For 9 crystals that contain sulfur, the band gap and mean nearest-neighbour distance were calculated with B3PW91, using VASP, and the results are collected in the following table.

```
crystal            band gap (eV)  mean nearest-neighbour distance (Å)
ZnCd3Te3S (Amm2)            1.19                               2.6617
ZnCuAgSnS4 (I-4)            1.48                               2.3775
ScCdSbS (R3m)               1.51                               2.5992
Cu2ZnSnS4 (I-42m)           1.53                               2.3448
Cd2PbS3 (P-3m1)             1.69                               2.7861
ZnAg2SnS4 (I-42m)           1.69                               2.4297
ZnCd3Se3S (Amm2)            1.81                               2.5443
Mg2PbS3 (P-3m1)             2.30                               2.6891
LaSO (Cmce)                 2.96                               2.2864
```

For the crystals listed here, the band gap cannot be predicted from the mean nearest-neighbour distance in any clear way. Of the crystals listed, Cd2PbS3 has the largest mean nearest-neighbour distance (2.7861 Å), while LaSO has the smallest mean nearest-neighbour distance (2.2864 Å).